For 11 crystals that contain manganese, the net spin moment per atom and band gap were calculated at the HSE06 level in VASP. The results are tabulated below. The geometries used were taken from prior relaxations with PBEsol. Unlike the other columns, the mean atomic mass came directly from the composition.

| crystal | net moment per atom (μB) | band gap (eV) | mean atomic mass (u) |
|---|---|---|---|
| Mn3GaN (Pm-3m) | 1.838 | 0.00 | 50 |
| MnZnTe2 (P-3m1) | 1.242 | 0.00 | 94 |
| MnPb2TeSe2 (P3m1) | 0.833 | 0.46 | 126 |
| MnCrN2F2 (Cmm2) | 0.833 | 0.00 | 29 |
| MnCoF6 (R-3) | 0.750 | 1.95 | 28 |
| MnIn2AgSe4 (I-42m) | 0.553 | 0.00 | 89 |
| La2MnNiO6 (R-3) | 0.500 | 2.54 | 49 |
| Sr2TiMnO6 (Fm-3m) | 0.300 | 2.52 | 37 |
| MnZnSe2 (Cm) | 0.000 | 2.51 | 70 |
| MnCdSe2 (Cm) | 0.000 | 2.35 | 81 |
| SrMnO3 (I4/mcm) | 0.000 | 1.82 | 38 |

A larger band gap mostly went together with a smaller net spin moment per atom. Against the tendency, La2MnNiO6 shows a larger band gap than MnCdSe2 (2.54 eV vs. 2.35 eV), while its net spin moment per atom is larger (0.500 μB vs. 0.000 μB). The tendency likewise did not hold for MnPb2TeSe2 and MnIn2AgSe4. The band gap of MnPb2TeSe2 was larger at 0.46 eV, compared with 0.00 eV for MnIn2AgSe4, while its net spin moment per atom was larger, at 0.833 μB compared with 0.553 μB. The 3 crystals that contain oxygen had a mean net spin moment per atom of 0.267 μB, the others one of 0.756 μB.